### Computed work function and density of states near the Fermi level for films that contain nickel

The table lists the calculated work function and density of states near the Fermi level of 9 films that contain nickel, obtained with rVV10 in VASP. The calculations use structures previously relaxed with PBEsol.

| crystal | crystal structure | film | work function (eV) | DOS within 0.2 eV of the Fermi level (states/eV per atom) |
|---|---|---|---|---|
| Fe3Ni(111) | Cu3Au type | 8.0 Å | 5.260 | 1.36 |
| Ni2AsP(11-20) | P-6m2 | 7.0 Å | 5.189 | 0.59 |
| CoNi2(0001) | P-3m1 | 18.0 Å | 5.144 | 1.24 |
| FeNi(110) | P4/mmm | 10.5 Å | 4.903 | 0.92 |
| TlNi2Se2(101) | I4/mmm | 7.3 Å | 4.899 | 0.95 |
| Ti2Ni3Pt3(111) | – | 9 Å, Ni at the surface | 4.894 | 0.66 |
| NiGe(100) | – | 8 Å, Ge at the surface | 4.766 | 0.56 |
| NiSi(001) | Pmmn | 14.0 Å | 4.624 | 0.40 |
| TiAl6Ni(010) | C2/m | 9.8 Å | 4.340 | 0.60 |

The density of states near the Fermi level is highest for Fe3Ni(111) (1.36 states/eV per atom) and lowest for NiSi(001) (0.40 states/eV per atom). Where the density of states near the Fermi level is higher, the work function is mostly larger as well. One exception is TlNi2Se2(101), whose density of states near the Fermi level (0.95 states/eV per atom) is higher than that of Ni2AsP(11-20) (0.59 states/eV per atom) while its work function (4.899 eV) is smaller than that of Ni2AsP(11-20) (5.189 eV). The same holds for TiAl6Ni(010) and NiGe(100): although the density of states near the Fermi level of TiAl6Ni(010) (0.60 states/eV per atom) is higher than that of NiGe(100) (0.56 states/eV per atom), the work function of TiAl6Ni(010) (4.340 eV) is smaller than that of NiGe(100) (4.766 eV).